# Table of density, minimum optical phonon frequency and maximum zone-centre phonon frequency without LO shift, crystals of three elements

For 9 crystals of three elements, density, minimum optical phonon frequency and maximum zone-centre phonon frequency without LO shift were calculated with PBE, using CP2K. The results are tabulated below.

```
crystal     structure  density (g/cm³)  min. optical phonon at Γ (cm⁻¹)  max. phonon at Γ, no LO shift (cm⁻¹)
VMoSi2           Pmmm              6.1                           -130.2                                 406.3
LiAuSe         P4/mmm              6.6                            -82.9                                 265.1
Sr2AsH         P4/mmm              3.8                            -26.5                                 766.4
ScInS3       P6_3/mmc              3.6                             41.4                                 396.8
Sc2AlN3        I4/mmm              4.1                             53.3                                 706.6
ScInO3             R3              5.1                            116.5                                 589.2
AlMoN2         P4/mmm              6.5                            147.7                                 518.0
HfPtGe   half-Heusler             12.6                            166.7                                 179.4
TiSiC2            R3m              3.5                            172.0                                 741.5
```

The table shows maximum zone-centre phonon frequency without LO shift falling as density rises. Crystals with a higher density mostly have a lower maximum zone-centre phonon frequency without LO shift. The tendency does not hold for ScInO3 and ScInS3. Despite a higher density (5.1 g/cm³ against 3.6 g/cm³), ScInO3 has a higher maximum zone-centre phonon frequency without LO shift, 589.2 cm⁻¹ against 396.8 cm⁻¹. HfPtGe has the highest density, 12.6 g/cm³. TiSiC2 has the lowest, 3.5 g/cm³. Read a negative number in the phonon table as an imaginary frequency. A mode of this kind shows that the structure is not stable in this arrangement.